## Results for crystals that contain silver: Debye temperature and elastic constant C33

The table lists Debye temperature and elastic constant C33 for 13 crystals that contain silver, calculated with MACE-MPA-0 in MACE 0.3.16.

<table>
<tr><th>crystal</th><th>elastic Debye temperature (K)</th><th>C33 (GPa)</th></tr>
<tr><td>AlAgSeS (R3m)</td><td>182.43</td><td>69.6</td></tr>
<tr><td>Ga3Ag2 (P-3m1)</td><td>104.07</td><td>74.4</td></tr>
<tr><td>CuAgSnBi (P3m1)</td><td>156.85</td><td>71.8</td></tr>
<tr><td>LiNbAgBiO6 (R3)</td><td>376.07</td><td>139.7</td></tr>
<tr><td>Y4GaAgHg2 (R-3m)</td><td>202.75</td><td>108.4</td></tr>
<tr><td>LiCdAgSiS4 (I-4)</td><td>261.10</td><td>55.4</td></tr>
<tr><td>MnIn2AgS4 (I-42m)</td><td>193.96</td><td>64.9</td></tr>
<tr><td>Ti3Ag2P6TeO24 (R3)</td><td>465.84</td><td>131.8</td></tr>
<tr><td>In2Ag3Sn (P4/mmm)</td><td>91.38</td><td>63.9</td></tr>
<tr><td>AgSnBi (R-3m)</td><td>104.87</td><td>40.2</td></tr>
<tr><td>AlCu2Ag (R3m)</td><td>300.66</td><td>178.7</td></tr>
<tr><td>Al4Ni3Cu3Ag2 (P3m1)</td><td>281.30</td><td>136.2</td></tr>
<tr><td>Cu2Ag3 (P4/nmm)</td><td>228.88</td><td>105.4</td></tr>
</table>

The elastic constant C33 spans from 40.2 GPa for AgSnBi to 178.7 GPa for AlCu2Ag. Where the elastic constant C33 is higher, the Debye temperature is usually higher too.

An exception: Ga3Ag2 has the higher elastic constant C33 (74.4 GPa against 55.4 GPa for LiCdAgSiS4) but a lower Debye temperature (104.07 K against 261.10 K). Mean elastic constant C33: 58.6 GPa for the 3 crystals that contain tin, 106.5 GPa for the others.